## Films with (100) faces: mean nearest-neighbour distance and surface energy

Calculated mean nearest-neighbour distance and surface energy for 10 films with (100) faces. Method PET-MAD-S 1.6, program UPET.

```
crystal          crystal structure    film  mean nearest-neighbour distance (Å)  surface energy (J/m²)
Ag3Sn(100)                    Pmmn   9.5 Å                               2.9308                  0.717
Nb3Mo4(100)                   C2/m  10.1 Å                               2.6698                  3.041
Ta2Ga3(100)                   P4/m  16.0 Å                               2.6615                  1.689
WMoSi4(100)                   C2/m   4.0 Å                               2.4893                  2.254
Al2GaSb2As(100)               Imm2   4.3 Å                               2.4853                  0.534
PtGe(100)                     Pnma  11.5 Å                               2.4726                  1.293
Ag2S(100)                     Cmcm   9.3 Å                               2.4442                  0.319
Sc2InN3(100)                  C2/m   4.7 Å                               2.1974                  2.664
ZrTiN2(100)                   C2/m  20.0 Å                               2.1505                  1.325
TiO2(100)                   P2_1/c  14.1 Å                               1.8646                  1.332
```

The table gives no clear link between mean nearest-neighbour distance and surface energy. Of all entries, Nb3Mo4(100) has the highest surface energy and Ag2S(100) the lowest (3.041 J/m² and 0.319 J/m²). WMoSi4(100) and Al2GaSb2As(100) match closely in mean nearest-neighbour distance (2.4893 Å vs 2.4853 Å) while differing in surface energy (2.254 J/m² vs 0.534 J/m²).